**Band gap, bulk modulus, formation energy and shear modulus of crystals of four elements**

Below are band gap, bulk modulus, formation energy and shear modulus of 15 crystals of four elements, calculated with optPBE-vdW using VASP.

```
crystal,structure,band gap (eV),bulk modulus (GPa),formation energy (eV/atom),shear modulus (GPa)
KLiTa2O6,Fm-3m,2.25,193.1,-2.8422,114.87
ZnAlSeN,R3m,0.00,98.9,-0.6477,48.13
Sc2InCu3O6,C2/m,1.74,128.0,-2.1416,39.80
Zn2AlAuTe4,I-42m,0.51,44.4,-0.3816,19.33
Zn2GaPN4,I-4,2.26,174.5,-0.4962,100.61
ZnAlPSe,R3m,1.92,67.8,-0.7128,36.79
NaZn2AlTe4,I-42m,1.09,34.2,-0.5598,11.81
TaNbBi2O8,P2,2.41,110.7,-2.3985,49.97
SiBPN4,R3,4.23,204.5,-0.8658,86.74
ScIn2Cu3O6,C2/m,1.02,122.5,-1.7114,36.75
Sn4TeSeS6,R3m,0.22,36.8,-0.4142,21.71
Al2Si2TeS,P2/m,1.20,31.4,-0.5045,14.39
Zn3Be2Se4S,I-4m2,1.82,64.9,-0.7966,34.10
Zn2AlAgTe4,I-42m,0.88,41.8,-0.4164,18.20
Mg2GeSnO6,R3,2.99,151.7,-2.3085,84.39
```

As a rule, the entries with a larger band gap are also those with a higher bulk modulus. Compare Al2Si2TeS with ZnAlSeN. Al2Si2TeS has the larger band gap, 1.20 eV against 0.00 eV, and still its bulk modulus of 31.4 GPa is lower than the 98.9 GPa of ZnAlSeN. Averaged over the 3 crystals that contain phosphorus, the band gap is 2.80 eV. The remaining crystals average 1.34 eV. Band gap ranges from 0.00 eV for ZnAlSeN up to 4.23 eV for SiBPN4.